Below you'll find 8 crystals of space group P4/mmm that contain tungsten with their elastic constant C13, density, volume per atom and Young's modulus. These are calculated values. The method was PBE, run in CP2K 2026.2. With PBE, volumes usually come out slightly too large. The densities come out slightly too low as a result.

| crystal | C13 (GPa) | density (g/cm³) | volume per atom (Å³) | Young's modulus (GPa) |
|---|---|---|---|---|
| Re3W | 301.42 | 20.313 | 15.174 | 341.85 |
| NiW | 200.69 | 15.061 | 13.371 | 274.76 |
| TaRh6W | 193.96 | 13.932 | 14.634 | 409.14 |
| PdW | 179.43 | 15.662 | 15.387 | 287.32 |
| Ta3W | 172.74 | 17.228 | 17.511 | 201.13 |
| WMo3 | 170.56 | 12.377 | 15.821 | 335.29 |
| Nb3W | 155.84 | 11.002 | 17.453 | 108.26 |
| TaAl6W | 114.86 | 6.999 | 15.620 | 112.07 |

Crystals with a higher elastic constant C13 mostly have a higher Young's modulus as well. It is a tendency, not a strict rule. Compare NiW with WMo3. NiW has the higher elastic constant C13 of the two, 200.69 GPa against 170.56 GPa. Its Young's modulus is still lower, 274.76 GPa against 335.29 GPa.